# Fluorine vacancies compared by maximum atomic spin moment and maximum gap near the Fermi level

Listed here are 14 fluorine vacancies with their maximum atomic spin moment and maximum gap near the Fermi level, all calculated at the HSE06@PBE level using GPAW. The geometries used here come from an earlier relaxation with PBE.

```
crystal,crystal structure,defect,max. spin moment of an atom (μB),max. gap near the Fermi level (eV)
BeF2,P3_121,"F vacancy, cell of 26 atoms",0.066,6.22
CaAlF5,C2/c,"F vacancy (site 1 of 3), cell of 27 atoms",0.147,6.28
MgF2,rutile,"F vacancy, +1.5% biaxial strain in the (001) plane, cell of 23 atoms",0.039,6.14
MgZnF4,Cmmm,"F vacancy (next to 2 Mg and 1 Zn), −2% biaxial strain in the (001) plane, cell of 23 atoms",0.282,4.53
LiPF6,R-3,"F vacancy, +3% biaxial strain in the (0001) plane, cell of 31 atoms",0.298,4.28
LiF,rock salt,"F vacancy, cell of 31 atoms",0.025,7.02
KH3F4,R-3c,"F vacancy (next to 3 H), cell of 31 atoms",0.061,6.37
RbMgF3,cubic perovskite,"F vacancy, cell of 34 atoms",0.039,6.61
Ba2Zr2N3F3,P-4m2,"F vacancy (4-fold site), cell of 29 atoms",0.124,1.41
Rb2SnF6,P-3,"F vacancy, cell of 26 atoms",0.259,4.10
CsTlSnF6,P3m1,"F vacancy (1-fold site), cell of 26 atoms",0.265,2.52
AlF3,Cmcm,"F vacancy (site 4 of 4), cell of 23 atoms",0.100,5.91
CaF2,fluorite,"F vacancy, cell of 23 atoms",0.028,6.78
BaLiGaF6,P312,"F vacancy, cell of 26 atoms",0.280,4.76
```

The F vacancy in LiPF6 has the largest maximum atomic spin moment in the table (0.298 μB), and the F vacancy in LiF the smallest maximum atomic spin moment (0.025 μB). The maximum atomic spin moment generally runs against the maximum gap near the Fermi level: where one is larger, the other is usually smaller. The tendency does not hold for the F vacancy in MgZnF4 against the F vacancy in Ba2Zr2N3F3: the maximum gap near the Fermi level is larger for the F vacancy in MgZnF4 (4.53 eV against 1.41 eV), whereas its maximum atomic spin moment is larger (0.282 μB against 0.124 μB).